### Computed mean nearest-neighbour distance, density of states near the Fermi level and density for a set of crystals that contain niobium

The table below lists the mean nearest-neighbour distance, density of states near the Fermi level and density of 12 crystals that contain niobium, calculated with r2SCAN in the unnamed code.

| crystal | structure | mean nearest-neighbour distance (Å) | DOS within 0.2 eV of the Fermi level (states/eV per atom) | density (g/cm³) |
|---|---|---|---|---|
| NbAl2Ni | Heusler | 2.65 | 0.88 | 6.0 |
| TaNbCo6 | P-6m2 | 2.46 | 0.78 | 11.2 |
| NbRe | Cmme | 2.71 | 0.76 | 14.3 |
| HfNbGe2 | P4/mmm | 2.66 | 0.56 | 9.2 |
| NbWC | P4/nmm | 2.10 | 0.47 | 12.2 |
| Nb4VC5 | R-3m | 2.20 | 0.42 | 7.4 |
| Zr4NbN5 | R-3m | 2.27 | 0.36 | 7.4 |
| Ta5NbN3 | Cm | 2.15 | 0.32 | 14.4 |
| TaNb2CN2 | Imm2 | 2.17 | 0.26 | 10.3 |
| Nb2AlN | P6_3/mmc | 2.36 | 0.26 | 6.8 |
| TiNbB4 | P6/mmm | 1.98 | 0.24 | 5.7 |
| Nb2VN3 | P-6m2 | 2.16 | 0.11 | 7.6 |

Sorting the table by mean nearest-neighbour distance shows the density of states near the Fermi level generally increasing as well, with some exceptions. Nb2AlN and NbWC go against this tendency. Nb2AlN has the larger mean nearest-neighbour distance (2.36 Å against 2.10 Å), yet its density of states near the Fermi level is lower (0.26 states/eV per atom against 0.47 states/eV per atom). Although the mean nearest-neighbour distance of NbAl2Ni (2.65 Å) is close to that of HfNbGe2 (2.66 Å), their density of states near the Fermi level differs markedly: 0.88 states/eV per atom against 0.56 states/eV per atom.